## On the maximum atomic spin moment and gap between filled and empty levels of point defects in crystals that contain oxygen

Calculations with PBEsol+U in VASP 6.6.1 provide the maximum atomic spin moment and gap between filled and empty levels of 17 point defects in crystals that contain oxygen, which are set out in the table below. Structural relaxation had been performed earlier with PBEsol, and the resulting crystal structures were used as they were.

```
crystal,crystal structure,defect,max. spin moment of an atom (μB),gap between filled and empty levels (eV)
GeSnO4,Cmmm,"V-doped, cell of 24 atoms",1.023,1.62
La3FeO6,R3,16.7% N,3.651,0.78
TiSi3O8,Immm,"N-doped, cell of 36 atoms",0.525,0.74
ZnCdSiO4,I2_12_12_1,"P-doped, cell of 28 atoms",0.330,0.71
Mn2O3,Ia-3,"Mn vacancy (site 1 of 2), cell of 39 atoms",3.930,0.32
V2CoO6,C2/m,"Mo-doped, cell of 27 atoms",2.628,0.30
CaV2O6,C2/m,"W-doped, cell of 27 atoms",0.517,0.25
NiO,R-3m,"H interstitial, cell of 29 atoms",1.675,0.23
Ta3VO10,Pm,10% F,1.013,0.16
Mg2TiO4,Imma,"N-doped, cell of 28 atoms",0.501,0.06
MnGeO3,R-3,"Bi-doped, cell of 40 atoms",4.599,0.03
HfO2,P2_1/c,25% Cu,0.327,0.00
La2AlFeO6,C2/m,16.7% N,3.541,0.00
MnFeC2O6,R-3,"Ga-doped, cell of 40 atoms",4.658,0.00
MgNiO3,R-3,"Mg-on-Ni antisite, cell of 40 atoms",0.265,0.00
Li2MnO3,C2/m,"Mn vacancy, cell of 35 atoms",2.951,0.00
In2O3,R-3c,25% Ce,0.974,0.00
```

P-doped ZnCdSiO4 and HfO2 with 25% Cu share almost the same maximum atomic spin moment (0.330 μB as against 0.327 μB), and yet the gap between filled and empty levels of P-doped ZnCdSiO4, 0.71 eV, stands clearly apart from the 0.00 eV of HfO2 with 25% Cu. For the crystals considered here, knowing the maximum atomic spin moment says little about the gap between filled and empty levels, as no consistent relation between them can be seen.